# Calculated elastic constant C12, longitudinal speed of sound and formation energy of crystals that contain tungsten

Below are the calculated elastic constant C12, longitudinal speed of sound and formation energy of 9 crystals that contain tungsten. All values come from PET-OMat-S calculations in UPET.

```
crystal   structure  C12 (GPa)  longitudinal speed of sound (km/s)  formation energy (eV/atom)
TiWN           P3m1      120.7                                 5.9                      -0.811
TiAgRuW        P4mm      121.3                                 4.5                       0.029
NbNiWSi6       I4mm      129.0                                 6.4                      -0.277
TiCo4W        F-43m      147.7                                 5.9                      -0.126
TaW7          P-4m2      148.2                                 4.8                       0.084
Nb5W2        I4/mmm      165.1                                 4.6                      -0.009
AgW4         I4/mmm      177.8                                 4.3                       0.449
Ir3Ru3W2      P-6m2      189.1                                 5.6                      -0.284
WMoN2          I4mm      220.4                                 5.9                      -0.231
```

Within this set, knowing the longitudinal speed of sound of a crystal says little about its elastic constant C12.